Densities of states near the Fermi level across crystals of space group C2/m

Below you'll find densities of states near the Fermi level for 8 crystals of space group C2/m. These are calculated values. I used FLEUR with LDA. The structures were relaxed first, with PBEsol. These calculations used them as they were. I didn't calculate the mean atomic mass. It's taken from the formula of each crystal.

```
crystal    DOS within 0.2 eV of the Fermi level (states/eV per atom)  mean atomic mass (u)
AlRuBi2O6                                                        0.4                  64.2
CoPd5                                                            1.4                  98.5
Hf4ZnSn                                                          0.5                 149.7
ZrHfN2                                                           0.3                  74.4
Ag2SnPbS4                                                        0.2                  83.7
Pt6WMo2                                                          0.5                 171.8
Li2Au5                                                           0.3                 142.7
CoCu5                                                            0.9                  62.8
```

There is no clear trend between density of states near the Fermi level and mean atomic mass in these crystals.